Survey of effective hole mass, electronic permittivity and static permittivity across crystals that contain germanium

Listed below are the effective hole mass, electronic permittivity and static permittivity of 9 crystals that contain germanium, as obtained from calculations at the r2SCAN+D3(BJ) level with the unnamed plane-wave code.

| crystal | structure | hole mass (mₑ) | electronic relative permittivity | static relative permittivity |
|---|---|---|---|---|
| Zn2Ge2AsP3 | C2 | 0.2 | 11.047 | 12.60 |
| ZnGeP2 | I-42d | 0.2 | 10.476 | 12.03 |
| MgGeAsP | I2_12_12_1 | 0.3 | 9.067 | 11.19 |
| GeSiC2 | P-6m2 | 0.5 | 7.687 | 11.28 |
| Ba2SiGeN4 | I-4 | 1.0 | 5.660 | 18.61 |
| Cd2SiGeN4 | I-4 | 1.1 | 5.642 | 11.00 |
| HfGe5N8 | I-4 | 1.1 | 5.642 | 15.20 |
| Sr2SiGeN4 | I-4 | 1.3 | 4.984 | 13.67 |
| Si3GeO8 | C2/m | 1.3 | 3.417 | 11.06 |

The mean effective hole mass is 0.2 mₑ for the 3 entries that contain phosphorus and 1.1 mₑ for all other entries. In the majority of cases, the crystals of larger effective hole mass are those of lower electronic permittivity.